## Results for vanadium-doped crystals that contain nitrogen: distance to the site's neighbours, change in volume per atom and substitution energy

This table covers 9 vanadium-doped crystals that contain nitrogen. For each of them it gives the distance to the site's neighbours, change in volume per atom and substitution energy. The values come from PBE calculations run in the unnamed code.

```
crystal     crystal structure                     defect  mean distance to neighbours (Å)  change in volume (%)  substitution energy (eV)
NbN                 NiAs type  V-doped, cell of 36 atoms                             2.17                -0.985                      0.37
W3Mo5N8                    Cm  V-doped, cell of 32 atoms                             2.14                -0.885                     -1.73
SiGe2Sn3N8                 Pm  V-doped, cell of 42 atoms                             1.88                -0.839                     -2.19
TaW2Mo2N5               P-6m2  V-doped, cell of 40 atoms                             2.16                -0.785                     -2.57
TaMoN2                  P-3m1  V-doped, cell of 32 atoms                             2.16                -0.686                     -1.13
HfTi3C2N2                  Pm  V-doped, cell of 32 atoms                             2.14                -0.668                      1.24
TiNb3N4                  Imm2  V-doped, cell of 32 atoms                             2.18                -0.612                      0.73
ZrTi2N3                I4/mmm  V-doped, cell of 30 atoms                             2.19                -0.361                      1.53
Si2GeN4                    Cc  V-doped, cell of 28 atoms                             1.87                 2.093                      1.40
```

Crystals with a larger change in volume per atom mostly have a higher substitution energy as well. An exception appears with V-doped TaW2Mo2N5 and V-doped NbN. With -0.785 %, V-doped TaW2Mo2N5 has the larger change in volume per atom, while V-doped NbN has -0.985 %. The substitution energy of V-doped TaW2Mo2N5, -2.57 eV, is lower than the 0.37 eV of V-doped NbN. The highest substitution energy in the table belongs to V-doped ZrTi2N3, with 1.53 eV. The lowest belongs to V-doped TaW2Mo2N5, with -2.57 eV. The mean substitution energy is -1.81 eV for the 3 crystals that contain molybdenum. For the rest it is 0.51 eV. Each defect is neutral. Its energy counts exchanged atoms against the pure elements.